Listed are 14 crystals of two elements with their bulk modulus and volume per atom, as calculated in VASP with PBE.

\begin{tabular}{lrr}
\hline
crystal & bulk modulus (GPa) & volume per atom (Å³) \\
\hline
NiPd (Pmmn) & 175.31 & 13.3 \\
FePt3 (Cu3Au type) & 228.10 & 14.9 \\
SrGa3 (Cu3Au type) & 37.52 & 23.3 \\
Li3Mg2 (C2/m) & 22.61 & 20.7 \\
LaZn (CsCl type) & 47.24 & 26.7 \\
TiNb3 (Fm-3m) & 153.46 & 17.8 \\
ZnO (P4\_2/mnm) & 119.78 & 13.0 \\
ScAg (CsCl type) & 80.97 & 20.3 \\
ZrV3 (Fm-3m) & 144.33 & 15.6 \\
BaZn (CsCl type) & 20.51 & 34.4 \\
Si9Pb (I-4) & 77.75 & 22.0 \\
Ge3Pb (Cmcm) & 43.57 & 28.5 \\
MgSc (CsCl type) & 49.94 & 23.3 \\
Pt2Si (antifluorite) & 209.20 & 15.8 \\
\hline
\end{tabular}

Of the crystals listed, BaZn had the largest volume per atom, 34.4 Å³, and ZnO the smallest volume per atom, 13.0 Å³. Where the bulk modulus was higher, the volume per atom was mostly smaller.

Pt2Si and ZnO did not fit the tendency. Pt2Si had the higher bulk modulus, 209.20 GPa against 119.78 GPa, and still the larger volume per atom, 15.8 Å³ against 13.0 Å³. Likewise, LaZn had a higher bulk modulus than Li3Mg2 (47.24 GPa against 22.61 GPa), while the volume per atom of LaZn (26.7 Å³) was larger than that of Li3Mg2 (20.7 Å³).